**Calculated mean nearest-neighbour distance, elastic constant C11 and formation energy of crystals of space group P4/mmm**

The values in this table come from PET-OMat-S calculations in UPET 0.3.1 and cover the mean nearest-neighbour distance, elastic constant C11 and formation energy of 18 crystals of space group P4/mmm.

\begin{tabular}{lrrr}
\hline
crystal & mean nearest-neighbour distance (Å) & C11 (GPa) & formation energy (eV/atom) \\
\hline
LaGa5Pt & 2.77 & 147 & -0.59 \\
Ga2NiPt & 2.59 & 147 & -0.40 \\
BaRu2Sb2S & 2.64 & 160 & -0.33 \\
In2Co & 2.68 & 162 & 0.01 \\
InFe2Co & 2.63 & 169 & 0.17 \\
Ti2AlCo & 2.64 & 178 & -0.35 \\
SmTi2AlN & 2.35 & 208 & -0.76 \\
Al5PtW2 & 2.73 & 238 & -0.17 \\
Mn2Fe5Co3 & 2.45 & 243 & 0.01 \\
Al4Ni2AgRu & 2.58 & 246 & -0.47 \\
TiNbCo2 & 2.56 & 262 & -0.26 \\
ZnAl3Pt12 & 2.75 & 267 & -0.61 \\
Ta2AlCu & 2.78 & 286 & -0.08 \\
TaCu2Ru & 2.59 & 287 & -0.03 \\
CeHfN2 & 2.40 & 299 & -1.55 \\
W2SiN & 2.35 & 313 & 0.79 \\
ZrCrN2 & 2.20 & 370 & -1.06 \\
NiRu7 & 2.60 & 448 & 0.47 \\
\hline
\end{tabular}

In this table, the mean nearest-neighbour distance and the formation energy show no clear relation. For Al4Ni2AgRu and NiRu7, the formation energy differs clearly (-0.47 eV/atom and 0.47 eV/atom), although the mean nearest-neighbour distance is nearly the same (2.58 Å and 2.60 Å).